Computed birefringence, lattice parameter a and electronic permittivity for crystals of space group P3_221

The values in the table are the birefringence, lattice parameter a and electronic permittivity of 12 crystals of space group P3_221, each calculated with PBEsol in VASP 6.6.1.

```
crystal  birefringence, extraordinary less ordinary index   a (Å)  electronic relative permittivity
SiO2                                                 0.01  4.9583                               2.5
CO2                                                  0.05  4.0281                               3.5
HfO2                                                 0.02  6.1247                               2.7
S                                                    0.85  4.4354                               5.6
GeO2                                                 0.03  4.9876                               3.2
AlNO4                                                0.03  4.4127                               3.0
AlAsO4                                               0.02  5.0499                               2.8
AlPO4                                                0.01  4.9868                               2.4
SiS2                                                 0.17  5.6802                               6.3
TiO2                                                 0.04  5.7131                               3.7
AlSbO4                                               0.02  5.1923                               3.1
SiSe2                                                0.32  5.9779                               8.4
```

No clear link between the lattice parameter a and the electronic permittivity emerged from these values.